Crystals of space group Im-3m that contain boron: volume per atom and density

For 10 crystals of space group Im-3m that contain boron we ran PBE calculations in VASP. The table shows the resulting volume per atom and density. Unlike the other columns, the mean atomic mass is taken from the formula and not from the calculations.

| crystal | mean atomic mass (u) | volume per atom (Å³) | density (g/cm³) |
|---|---|---|---|
| B3C | 11.11 | 6.29 | 2.93 |
| Cr3B4 | 28.46 | 9.10 | 5.19 |
| B7I | 25.32 | 9.77 | 4.30 |
| AuB6 | 37.40 | 13.04 | 4.76 |
| Zr3TiB4 | 45.60 | 13.18 | 5.75 |
| Si7B | 25.93 | 13.56 | 3.17 |
| Si4B | 24.63 | 13.79 | 2.96 |
| Pd4B | 87.30 | 14.89 | 9.74 |
| PbB4 | 50.09 | 16.32 | 5.10 |
| Zr4B | 75.14 | 20.60 | 6.06 |

Crystals with a higher density tend to have a higher mean atomic mass as well, though not in every case. Compare Cr3B4 with AuB6: Cr3B4 has a higher density (5.19 g/cm³ versus 4.76 g/cm³), and still its mean atomic mass of 28.46 u is lower than the 37.40 u of AuB6. Density is mean atomic mass over volume per atom, so heavier atoms can be outweighed by a larger volume. That is what happens for AuB6: its volume per atom is 13.04 Å³, against 9.10 Å³ for Cr3B4, and this makes it the less dense crystal.